With vdW-DF-cx in SIESTA, the minimum direct gap, ionisation energy and electron affinity were calculated for 8 films with (001) faces. The results are listed in the table. Relaxation of the structures was done beforehand, with PBEsol.

| crystal | crystal structure | film | minimum direct gap (eV) | ionisation energy (eV) | electron affinity (eV) |
|---|---|---|---|---|---|
| Al4GeO8(001) | C2/m | 22.7 Å | 1.98 | 6.715 | 4.73 |
| RhAsTe(001) | P2_13 | 6.2 Å | 0.38 | 4.802 | 4.46 |
| HfO2(001) | Pbca | 5.0 Å | 3.25 | 7.287 | 4.08 |
| ZrGeO4(001) | I4_1/a | 7.9 Å | 3.87 | 7.374 | 3.51 |
| ZrTiO4(001) | P2_1 | 15.2 Å | 2.64 | 4.178 | 1.53 |
| La2O3(001) | P-3m1 | 6.0 Å | 4.16 | 5.505 | 1.43 |
| Ba2ZrO4(001) | I4/mmm | 6.7 Å | 2.90 | 3.163 | 0.39 |
| RbCl(001) | rock salt | 6.5 Å | 5.46 | 5.807 | 0.35 |

On the whole, the electron affinity is smaller in crystals whose minimum direct gap is larger. The trend is not without exceptions. One exception is HfO2(001) compared with ZrTiO4(001): HfO2(001) has the larger minimum direct gap of the two (3.25 eV against 2.64 eV), yet its electron affinity is larger (4.08 eV against 1.53 eV). The minimum direct gap ranges from 0.38 eV for RhAsTe(001) to 5.46 eV for RbCl(001).